### Crystals of space group Fm-3m: minimum direct gaps

For 14 crystals of space group Fm-3m, the minimum direct gaps were obtained from GLLB-SC calculations carried out with GPAW, and the results are collected in the following table. Before the calculations, the structures were relaxed with r2SCAN. Unlike the other columns, the mean atomic mass is determined by the formula alone and was not calculated. The calculations say nothing about whether all of these crystals can be prepared, and some of them have so far existed only on paper.

```
crystal,minimum direct gap (eV),mean atomic mass (u)
AsF3,5.394,32.98
Rb2SiF6,13.518,34.78
Rb2KAlF6,12.619,35.10
Rb2KScF6,11.967,36.90
K2PbF6,6.509,44.38
CaPbF6,7.196,45.16
K3SbCl6,5.218,45.18
K2SnCl6,4.686,45.51
Ba2ZrGeO6,6.396,53.45
Rb2SnCl6,4.803,55.82
Cs2TiCl6,4.003,58.49
Cs2AgPCl6,2.688,61.74
Cs2AgSbCl6,3.372,70.81
Rb2SnBr6,2.811,85.45
```

A larger minimum direct gap is usually accompanied by a lower mean atomic mass in this table. An exception is Rb2KScF6 compared with AsF3. Its minimum direct gap is larger: 11.967 eV versus 5.394 eV. Its mean atomic mass is higher: 36.90 u versus 32.98 u. At the upper end of the range of minimum direct gaps stands Rb2SiF6 with 13.518 eV, and at the lower end Cs2AgPCl6 with 2.688 eV.